Comparing elastic constant C13, elastic constant C44 and elastic constant C12 across crystals that contain tungsten

The table gives calculated elastic constant C13, elastic constant C44 and elastic constant C12 for 15 crystals that contain tungsten. The calculations were done in UPET at the PET-OMAD-S level.

| crystal | structure | C13 (GPa) | C44 (GPa) | C12 (GPa) |
|---|---|---|---|---|
| CrW3O12 | R-3 | −11.92 | 55.43 | 1.4 |
| WSe3 | P6/mmm | 20.96 | 9.94 | 34.4 |
| ZrW3Si7Ge | I4mm | 105.59 | 149.91 | 54.5 |
| Na2TiWO6 | R3 | 62.89 | 35.15 | 81.5 |
| NbAlWC | P6_3mc | 135.88 | 140.18 | 86.8 |
| Ti2AlW | P4_2/mmc | 83.22 | 45.08 | 99.7 |
| K2W3O9 | P-3m1 | 157.82 | 171.94 | 119.2 |
| WB2 | P6/mmm | 236.66 | 130.29 | 150.2 |
| Li4WO4 | I4/m | −29.26 | 67.81 | 152.9 |
| Ti4W5 | P-3m1 | 157.40 | 28.02 | 159.5 |
| HfNbWC3 | P3m1 | 205.72 | 201.16 | 168.1 |
| WMoC | P3m1 | 215.88 | 107.36 | 186.1 |
| TaNb2WC4 | R3m | 226.30 | 182.69 | 194.6 |
| W5MoN6 | P3m1 | 249.48 | 77.62 | 204.3 |
| W3Mo5N8 | P-3m1 | 237.85 | 221.89 | 224.6 |

When we compare the elastic constant C13 with the elastic constant C12, we see that a higher elastic constant C13 usually comes with a higher elastic constant C12. ZrW3Si7Ge and Li4WO4 depart from this pattern. The elastic constant C13 is higher for ZrW3Si7Ge (105.59 GPa) than for Li4WO4 (−29.26 GPa), yet the elastic constant C12 of ZrW3Si7Ge, at 54.5 GPa, is lower than the 152.9 GPa found for Li4WO4. The same thing happens with WB2 and HfNbWC3. Even though WB2 has the higher elastic constant C13, at 236.66 GPa versus 205.72 GPa, its elastic constant C12 is lower: 150.2 GPa for WB2 and 168.1 GPa for HfNbWC3. The 3 crystals that contain molybdenum have a mean elastic constant C12 of 205.0 GPa, compared with 108.6 GPa for the others. Looking at the elastic constant C12, the two ends are W3Mo5N8 (224.6 GPa) and CrW3O12 (1.4 GPa).